## Calculated density, band gap and mean nearest-neighbour distance for crystals that contain germanium

Listed here are 12 crystals that contain germanium together with their density, band gap and mean nearest-neighbour distance. The values come from PBE calculations run in ABINIT 10.8.3. Unlike the other columns, the mean atomic mass is taken from the formula, not calculated.

| crystal | structure | density (g/cm³) | mean atomic mass (u) | band gap (eV) | mean nearest-neighbour distance (Å) |
|---|---|---|---|---|---|
| Ti2SiGe | Pmmm | 5.260 | 49 | 0.0 | 2.6348 |
| Ti2PdPtSiGe | Pmm2 | 7.917 | 83 | 0.8 | 2.5572 |
| GeSnSe2 | P4/mmm | 5.706 | 87 | 0.0 | 2.9382 |
| SiGe | Pmma | 3.804 | 50 | 0.3 | 2.4062 |
| Mg2ZrGeO6 | R3 | 4.719 | 31 | 4.1 | 1.9694 |
| Si5Ge | P3m1 | 2.820 | 36 | 0.6 | 2.3739 |
| ZrGeO4 | P4/nbm | 5.969 | 38 | 3.5 | 1.8701 |
| Si3GeO8 | Immm | 4.688 | 24 | 3.7 | 1.7858 |
| SiGe3O8 | Immm | 5.615 | 31 | 2.1 | 1.8417 |
| SiGe7 | P3m1 | 4.764 | 67 | 0.0 | 2.4624 |
| TiNiGe | half-Heusler | 6.540 | 60 | 0.6 | 2.4539 |
| Zr2GeO6 | C222 | 2.859 | 39 | 4.5 | 1.8484 |

In most cases, a crystal whose mean nearest-neighbour distance is larger has a smaller band gap. One exception is Ti2PdPtSiGe. Its mean nearest-neighbour distance of 2.5572 Å is larger than the 2.4062 Å of SiGe, but its band gap, 0.8 eV, is larger than that of SiGe, 0.3 eV. Mg2ZrGeO6 and SiGe3O8 likewise depart from the pattern. The mean nearest-neighbour distance is larger for Mg2ZrGeO6 (1.9694 Å) than for SiGe3O8 (1.8417 Å), whereas the band gap is larger for Mg2ZrGeO6 (4.1 eV) than for SiGe3O8 (2.1 eV).